Calculated maximum atomic spin moment and defect formation energy of point defects in crystals that contain cobalt

This table contains maximum atomic spin moment and defect formation energy of 20 point defects in crystals that contain cobalt. The values come from PBEsol calculations run in the unnamed code.

| crystal | crystal structure | defect | max. spin moment of an atom (μB) | defect formation energy (eV) |
|---|---|---|---|---|
| CoRu2Sn | Heusler | Sn-on-Co antisite, cell of 32 atoms | 1.86 | -0.835 |
| LaCoSi | P4/nmm | H interstitial, cell of 25 atoms | 0.30 | -0.590 |
| FeCo8Ni3 | P-31m | Ni-on-Co antisite (next to 8 Co, 1 Fe and 3 Ni), cell of 36 atoms | 2.48 | -0.032 |
| Co9Ge4B2 | I-42m | H interstitial, cell of 31 atoms | 0.38 | -0.018 |
| CoAg | R-3m | Co-on-Ag antisite, cell of 32 atoms | 1.79 | 0.771 |
| Al3CoNi2 | P-3m1 | Ni-on-Al antisite (next to 2 Co and 6 Ni), cell of 36 atoms | 0.31 | 1.206 |
| AlCo2 | P-3m1 | Co vacancy (next to 8 Co), cell of 35 atoms | 1.74 | 1.342 |
| HfCoNiSi2 | I-4m2 | Si-on-Co antisite, cell of 25 atoms | 0.18 | 1.497 |
| FeCo | CsCl type | Fe vacancy, cell of 31 atoms | 2.75 | 1.712 |
| CoNi9Pd2 | P4/mmm | Pd vacancy, cell of 47 atoms | 1.86 | 1.742 |
| Al5Co4Pt | P4/mmm | Co-on-Al antisite (site 3 of 3), cell of 40 atoms | 1.66 | 1.966 |
| LaTbCo4 | F-43m | Co-on-Tb antisite, cell of 24 atoms | 5.77 | 1.968 |
| Ba2CoO4 | Pnma | O vacancy (5-fold site), cell of 27 atoms | 2.68 | 2.027 |
| FeCo2Ni | P3m1 | Ni vacancy, cell of 35 atoms | 2.35 | 2.044 |
| FeCo3 | P4/mmm | Fe vacancy, cell of 31 atoms | 2.64 | 2.115 |
| Ga5Fe3Co8 | R-3m | Fe vacancy (site 1 of 2), cell of 47 atoms | 2.73 | 2.124 |
| Co5Pd | Cm | Co vacancy (site 4 of 5), cell of 35 atoms | 1.82 | 2.189 |
| AlCoAg | I4mm | Al vacancy, cell of 26 atoms | 1.11 | 2.449 |
| Co3Sn2S2 | R-3m | S-on-Co antisite, cell of 28 atoms | 0.42 | 2.845 |
| ZnCoTe2 | P-4m2 | Te vacancy, +3% biaxial strain in the (001) plane, cell of 31 atoms | 1.63 | 3.361 |

Within this set, maximum atomic spin moment does not follow defect formation energy in any clear way. The highest defect formation energy in the table belongs to the Te vacancy in ZnCoTe2 (3.361 eV), the lowest to the Sn-on-Co antisite in CoRu2Sn (-0.835 eV).

Conditions: neutral defects, energies relative to the pure elements as the source and sink of atoms.